## Surface energy, mean nearest-neighbour distance and ionisation energy for a set of films with (100) faces

For 11 films with (100) faces, the table gives the surface energy, mean nearest-neighbour distance and ionisation energy as calculated with PBE in VASP.

```
crystal	crystal structure	film	surface energy (J/m²)	mean nearest-neighbour distance (Å)	ionisation energy (eV)
Al2GaSb2As(100)	Imm2	6.4 Å	0.56	2.55	4.98
AlGa4P5(100)	I-4	13.1 Å	1.12	2.38	4.68
Zn4CdTe4S(100)	Imm2	4.3 Å	0.19	2.50	5.53
MgF2(100)	rutile	4.7 Å	0.66	1.93	9.43
Si2GeN4(100)	P2_1/m	13.5 Å	2.08	1.74	6.79
TiSiO4(100)	Cmmm	9.5 Å	0.70	1.79	7.45
In4SeS5(100)	C2	4.9 Å	0.30	2.59	6.15
Mg4ZnS5(100)	C2/m	5.3 Å	0.95	2.30	5.05
ZrTiO4(100)	C2/m	15.4 Å	1.04	1.98	6.00
LuTiClO3(100)	C2/m	4.8 Å	0.74	2.04	6.74
In5SbAs2P2(100)	Imm2	8.7 Å	0.44	2.62	4.94
```

The highest surface energy belongs to Si2GeN4(100) (2.08 J/m²), the lowest surface energy to Zn4CdTe4S(100) (0.19 J/m²). A higher surface energy generally goes with a smaller mean nearest-neighbour distance. An exception: AlGa4P5(100), with a higher surface energy than MgF2(100) (1.12 J/m² against 0.66 J/m²), has a mean nearest-neighbour distance of 2.38 Å, which is larger than the 1.93 Å of MgF2(100). Mg4ZnS5(100) and TiSiO4(100) deviate too: the higher surface energy belongs to Mg4ZnS5(100) (0.95 J/m², against 0.70 J/m² for TiSiO4(100)), but so does the larger mean nearest-neighbour distance (2.30 Å, against 1.79 Å).